### Maximum zone-centre phonon frequency without LO shift, formation energy and mean nearest-neighbour distance in crystals that contain vanadium

This table gives calculated maximum zone-centre phonon frequency without LO shift, formation energy and mean nearest-neighbour distance of 8 crystals that contain vanadium. The calculations were done with PET-OMat-S+D3(BJ) in UPET.

| crystal | structure | max. phonon at Γ, no LO shift (cm⁻¹) | formation energy (eV/atom) | mean nearest-neighbour distance (Å) |
|---|---|---|---|---|
| V3B3N8 | Pm | 1318 | −0.58 | 1.6400 |
| VBiC2 | R3m | 748 | 0.96 | 2.0097 |
| VReMo2S8 | Imm2 | 464 | −0.95 | 2.3707 |
| HfVCl8 | P2 | 421 | −1.76 | 2.3058 |
| V2Sn2SeS7 | P3m1 | 387 | −0.64 | 2.4772 |
| VSnS4 | P3m1 | 382 | −0.65 | 2.4687 |
| VCoSi | half-Heusler | 374 | −0.56 | 2.3222 |
| K2VAgTe4 | Fddd | 298 | −0.52 | 2.7987 |

Mean nearest-neighbour distance and maximum zone-centre phonon frequency without LO shift mostly change in opposite directions, with larger mean nearest-neighbour distances going along with lower maximum zone-centre phonon frequencies without LO shift. The trend does not always hold. V2Sn2SeS7 has a larger mean nearest-neighbour distance than VCoSi (2.4772 Å against 2.3222 Å), yet its maximum zone-centre phonon frequency without LO shift is higher: 387 cm⁻¹ compared with 374 cm⁻¹. V3B3N8 and K2VAgTe4 mark the two ends of the range in maximum zone-centre phonon frequency without LO shift, with 1318 cm⁻¹ and 298 cm⁻¹.